Calculated values: formation energy and volume per atom of crystals that contain titanium

For 14 crystals that contain titanium I calculated formation energy and volume per atom with SevenNet-0. The runs were done in SevenNet 0.13.0, and the results are in the table. Note on the mass column: it is determined by the formula and involves no calculation.

| crystal | structure | mean atomic mass (u) | formation energy (eV/atom) | volume per atom (Å³) |
|---|---|---|---|---|
| ZrTi2O6 | C222 | 31 | -3.056 | 22.07 |
| Na2Ti3Cl8 | R-3m | 36 | -1.605 | 23.80 |
| ZrTi2Ge3O9 | P4/mmm | 37 | -1.963 | 12.66 |
| BaTi3O6 | P4/mmm | 38 | -2.698 | 12.11 |
| TiAl2PbO6 | I-42m | 41 | -2.404 | 10.40 |
| BaSrTi2O6 | Imm2 | 42 | -3.153 | 12.96 |
| BaSrTi2O6 | P4mm | 42 | -3.159 | 12.96 |
| CaTi2PbSO5 | Amm2 | 46 | -2.506 | 15.16 |
| Ba3ZrTi2O9 | Cmm2 | 50 | -3.182 | 14.17 |
| TiNbSi3Ge | C2 | 50 | -0.528 | 15.01 |
| Sr2Ti2As2OF2 | I4/mmm | 53 | -2.399 | 18.30 |
| Hf2Ti2NbC5 | Imm2 | 61 | -0.864 | 11.44 |
| TiTaCo9W | P4mm | 79 | -0.189 | 11.79 |
| TiTe | rock salt | 88 | -0.514 | 21.85 |

The largest volume per atom in the table belongs to Na2Ti3Cl8 (23.80 Å³), the smallest to TiAl2PbO6 (10.40 Å³). Knowing the volume per atom of a crystal here tells you little about its mean atomic mass. The volume per atom of ZrTi2O6 (22.07 Å³) is close to that of TiTe (21.85 Å³). Their mean atomic mass values, 31 u and 88 u, are not.

Calculations of this kind don't show whether all of these crystals can be made. Some of them exist only on paper.